This page gives calculated density, effective electron mass, volume per atom and minimum direct gap for 13 crystals of four elements. The calculations were done in the unnamed plane-wave code at the r2SCAN+SOC level. These results don't settle whether each crystal can be made. Some of them have only ever existed on paper.

```
crystal              density (g/cm³)  electron mass (mₑ)  volume per atom (Å³)  minimum direct gap (eV)
La2BeSb2Te (P-6m2)             4.671               0.582                38.979                     1.20
MgSiSnO5 (Amm2)                4.694               0.383                11.102                     3.29
BeCdHgSe3 (P3m1)               6.226               0.083                24.846                     0.55
Mg2GaAgTe4 (I-42m)             4.737               0.162                32.278                     1.53
MgCdHgSe3 (P3m1)               5.657               0.075                28.091                     0.57
K2InBO4 (F-43m)                3.504               0.413                15.865                     2.69
HfZnCu2Se4 (I-4)               6.217               0.548                22.930                     1.58
KZr2BiO6 (Fm-3m)               6.163               0.349                14.186                     0.73
Sc3AgAs2Se2 (P-4m2)            4.099               1.426                27.880                     1.64
BaHf2PbO6 (P4/mmm)             9.242               1.043                14.329                     3.14
Sr2LiReO6 (Fm-3m)              6.384               1.023                12.079                     2.19
CdAg2SiTe4 (I-42m)             5.694               0.076                31.591                     0.45
Al3AgAs2Se2 (P-4m2)            4.332               0.162                23.792                     1.60
```

Of all crystals in the table, MgSiSnO5 has the largest minimum direct gap (3.29 eV) and CdAg2SiTe4 the smallest minimum direct gap (0.45 eV). There is a rough trend that the minimum direct gap is larger where the effective electron mass is larger. The trend breaks for Sc3AgAs2Se2 and MgSiSnO5. Sc3AgAs2Se2 has an effective electron mass of 1.426 mₑ and MgSiSnO5 one of 0.383 mₑ, yet the minimum direct gap is 1.64 eV for Sc3AgAs2Se2 and 3.29 eV for MgSiSnO5, so smaller for Sc3AgAs2Se2.